Table of minimum direct gaps for crystals of three elements

The table lists the minimum direct gaps of 8 crystals of three elements, calculated with optB86b-vdW in VASP. The atomic positions and cell shapes come from an earlier relaxation with PBE. The mean atomic mass is not a calculated result. It follows from the chemical formula.

```
crystal   structure  minimum direct gap (eV)  mean atomic mass (u)
TiSiO4         P2_1                      3.6                  23.3
La2WO6          R-3                      3.0                  62.0
CaTiO3         P4mm                      2.9                  27.2
HfTiO4       I4_1md                      2.5                  48.4
Al2InN3        P3m1                      1.1                  35.1
RuTeSe       Pmn2_1                      0.8                 102.5
In2CdSe4      I-42m                      0.7                  94.0
Ge2SnTe3      P-3m1                      0.3                 107.8
```

Crystals with a larger minimum direct gap tend to have a lower mean atomic mass. A deviation: La2WO6 has minimum direct gap 3.0 eV and mean atomic mass 62.0 u, while Al2InN3 has minimum direct gap 1.1 eV and mean atomic mass 35.1 u. Although the minimum direct gap of La2WO6 is larger, its mean atomic mass is higher. Of the crystals listed, TiSiO4 has the largest minimum direct gap (3.6 eV) and Ge2SnTe3 the smallest (0.3 eV).